## Calculated Poisson's ratio and minimum direct gap for crystals that contain phosphorus

We used the unnamed code with PBEsol to calculate the Poisson's ratio and minimum direct gap of 10 crystals that contain phosphorus. The table shows what came out.

| crystal | structure | Poisson's ratio | minimum direct gap (eV) |
|---|---|---|---|
| Sr3P2O8 | R-3m | 0.286 | 5.757 |
| Al2Ga4As3P3 | Pm | 0.253 | 1.174 |
| CuAg2PS4 | I-4 | 0.402 | 1.155 |
| Al3GaIn2P6 | P3m1 | 0.282 | 1.106 |
| BaCd2P2 | P-3m1 | 0.250 | 0.825 |
| Ga5As4P | Imm2 | 0.241 | 0.657 |
| NaZnP | P6_3mc | 0.312 | 0.631 |
| Zn3Si2GeP6 | C2 | 0.255 | 0.629 |
| GaIn4P5 | R3m | 0.286 | 0.470 |
| HgP4 | P2_1/c | 0.308 | 0.436 |

Looking at the Poisson's ratio, the two ends are CuAg2PS4 (0.402) and Ga5As4P (0.241). The minimum direct gap and the Poisson's ratio do not seem to be connected in any clear way here.